Table of elastic constant C13, formation energy and mean nearest-neighbour distance for 11 crystals of space group I-4 that contain tellurium. The calculations were done in UPET 0.3.1 with PET-OMat-S.

| crystal | C13 (GPa) | formation energy (eV/atom) | mean nearest-neighbour distance (Å) |
|---|---|---|---|
| GaCuHg2Te4 | 31.80 | -0.221 | 2.678 |
| MgAg2SiTe4 | 32.55 | -0.287 | 2.659 |
| NaAl2AgTe4 | 28.90 | -0.514 | 2.724 |
| MgCu2GeTe4 | 37.24 | -0.270 | 2.626 |
| LiIn2AgTe4 | 23.31 | -0.475 | 2.800 |
| Mg4HgTe5 | 29.17 | -0.731 | 2.825 |
| BeCu2GeTe4 | 40.43 | -0.169 | 2.516 |
| CdCuAgSiTe4 | 35.42 | -0.183 | 2.644 |
| LiAl2AgTe4 | 28.32 | -0.550 | 2.689 |
| MgCu2SnTe4 | 35.00 | -0.317 | 2.655 |
| CoAg2SiTe4 | 39.28 | -0.030 | 2.627 |

- Of all crystals in the table, CoAg2SiTe4 has the highest formation energy (-0.030 eV/atom) and Mg4HgTe5 the lowest formation energy (-0.731 eV/atom).
- Mean nearest-neighbour distance and formation energy tend to move in opposite directions here: where the mean nearest-neighbour distance is larger, the formation energy is mostly lower.
- GaCuHg2Te4 and MgCu2SnTe4 don't fit this. The mean nearest-neighbour distance of GaCuHg2Te4 is larger (2.678 Å vs. 2.655 Å), but its formation energy of -0.221 eV/atom is higher than the -0.317 eV/atom of MgCu2SnTe4.
- Same story for LiIn2AgTe4 versus LiAl2AgTe4. The mean nearest-neighbour distance of LiIn2AgTe4 is larger, 2.800 Å compared with 2.689 Å, but its formation energy is higher, at -0.475 eV/atom against -0.550 eV/atom for LiAl2AgTe4.
- If we group the 3 crystals that contain silicon on their own, their formation energy averages -0.167 eV/atom. The others average -0.406 eV/atom.

These results don't settle whether each crystal can be made. Some of them exist only on paper.